**Calculated substitution energy and change in volume per atom for point defects in crystals that contain boron**

Calculations with PBEsol in the unnamed code give the substitution energy and change in volume per atom of 9 point defects in crystals that contain boron. The table collects the results.

```
crystal    crystal structure                      defect  substitution energy (eV)  change in volume (%)
B                       R-3m  Sn-doped, cell of 48 atoms                       7.3                 5.074
RuB2                    Pmmn   P-doped, cell of 24 atoms                       1.4                 3.679
FeCo3B4                   Pm  Cu-doped, cell of 32 atoms                       1.1                 0.495
YB6                    Pm-3m  Sc-doped, cell of 28 atoms                       1.1                 0.184
Ga5InBAs7                R3m  Cd-doped, cell of 56 atoms                       0.4                -0.364
TiB2                  P6/mmm  Mn-doped, cell of 54 atoms                       3.1                -0.538
Mo3B2                 P4/mbm  Cr-doped, cell of 30 atoms                      -0.2                -1.213
UReB4                   Cmmm  Hf-doped, cell of 24 atoms                      -0.1                -1.356
ScB2                  P6/mmm   C-doped, cell of 24 atoms                       0.4                -1.539
```

Among these crystals, the substitution energy of Sn-doped B is highest, namely 7.3 eV. That of Cr-doped Mo3B2 is lowest, namely -0.2 eV. On the whole, the substitution energy is higher where the change in volume per atom is larger. This is a tendency, not a law. Cu-doped FeCo3B4 is an exception. Its change in volume per atom is larger than that of Mn-doped TiB2 (0.495 % against -0.538 %). Yet its substitution energy, 1.1 eV, is lower than that of Mn-doped TiB2, 3.1 eV. Cr-doped Mo3B2 is a further exception. Its change in volume per atom is larger than that of C-doped ScB2, -1.213 % against -1.539 %. Yet its substitution energy is lower, -0.2 eV against 0.4 eV. The defect energies are for neutral defects. Atoms are taken to be exchanged with the pure elements.